We calculate the volume per atom and Poisson's ratio of 7 crystals that contain tellurium with LDA, using SIESTA, and collect the values in the table below. With LDA, volumes typically come out slightly below measured values, and densities correspondingly slightly above.

| crystal | structure | volume per atom (Å³) | Poisson's ratio |
|---|---|---|---|
| MgTe | rock salt | 25.496 | 0.22 |
| CdHg3Te4 | P-43m | 34.118 | 0.37 |
| LiYTe2 | R-3m | 26.817 | 0.24 |
| InTe | I4/mcm | 29.752 | 0.26 |
| Zn3Te2Se | Imm2 | 25.972 | 0.31 |
| MoTeSe | R3m | 21.932 | 0.22 |
| MoTe2 | P6_3/mmc | 24.365 | 0.21 |

CdHg3Te4 has the largest volume per atom in the table, 34.118 Å³, and MoTeSe has the smallest, 21.932 Å³. On the whole, the Poisson's ratio rises with the volume per atom, with some exceptions. The tendency does not hold for LiYTe2 and Zn3Te2Se. With 26.817 Å³ against 25.972 Å³, LiYTe2 has the larger volume per atom, yet its Poisson's ratio is lower: 0.24 against 0.31.